The values in the table were obtained from PBEsol calculations in the unnamed plane-wave code and cover the change in volume per atom, density of states near the Fermi level and distance to the site's neighbours of 19 point defects in crystals that contain silicon.

```
crystal	crystal structure	defect	change in volume (%)	DOS within 0.4 eV of the Fermi level (states/eV per atom)	mean distance to neighbours (Å)
NbSi3C4	P3m1	N-doped, cell of 32 atoms	-0.608	0.25	1.95
Si5Pb3	Pmm2	B-doped, cell of 32 atoms	-2.910	0.28	2.21
Si7Ge4C	Cm	12.5% Ga	-0.204	0.14	2.36
Hf3Ni2Si3	Cmcm	8.33% Ge	0.374	0.48	2.44
Ni4SiGe	Pmn2_1	Al-doped, cell of 24 atoms	0.491	0.44	2.47
Si3Ge5Pb2	I-4m2	10% P	-0.689	0.20	2.52
Si3GeSn4	R3m	Al-doped, +1% biaxial strain in the (0001) plane, cell of 32 atoms	0.573	0.17	2.53
Si2GeSn	P3m1	25% Mg	-2.901	0.19	2.56
Ni3PtSi4	Pm	Ag-doped, cell of 32 atoms	2.327	0.30	2.58
TiTaSi4	Amm2	8.33% Ge	1.112	0.43	2.61
TaWSi4	Cmmm	Nb-doped, cell of 36 atoms	0.028	0.25	2.64
Pt2Si	I4/mmm	Zn-doped, cell of 24 atoms	0.249	0.32	2.69
Ta2Si	I4/mcm	12.5% Sn	2.565	0.61	2.71
Hf3Si2	P4/mbm	As-doped, cell of 30 atoms	0.257	0.64	2.74
Ti3WSi2Ge2	Pm	As-doped, cell of 32 atoms	0.618	0.60	2.82
Ti3Ta2Si3	Ama2	Sb-doped, cell of 32 atoms	1.795	0.76	2.83
ZrTiSi2Ge2	C2	Cu-doped, cell of 36 atoms	0.249	0.43	2.91
ZrCo2Si2	I4/mmm	Na-doped, cell of 25 atoms	0.959	0.53	2.97
Zr5Si3	P6_3/mcm	Sn-doped, cell of 32 atoms	1.517	0.54	2.98
```

Ta2Si with 12.5% Sn gave the largest change in volume per atom of all the crystals listed (2.565 %), and B-doped Si5Pb3 gave the smallest change in volume per atom (−2.910 %). The density of states near the Fermi level and the change in volume per atom mostly rose together: crystals with a higher density of states near the Fermi level generally showed a larger change in volume per atom. The tendency did not hold for As-doped Hf3Si2 and Ag-doped Ni3PtSi4. Although the density of states near the Fermi level of As-doped Hf3Si2 was higher (0.64 states/eV per atom, compared with 0.30 states/eV per atom), its change in volume per atom came out smaller (0.257 %, compared with 2.327 %). The tendency was also broken by B-doped Si5Pb3 and Al-doped Si3GeSn4. At 0.28 states/eV per atom, the density of states near the Fermi level of B-doped Si5Pb3 was higher than the 0.17 states/eV per atom of Al-doped Si3GeSn4, but the change in volume per atom of B-doped Si5Pb3, at −2.910 %, was smaller than the 0.573 % found for Al-doped Si3GeSn4. The 4 crystals that contain tantalum had a mean change in volume per atom of 1.375 %, against 0.020 % for the remaining crystals.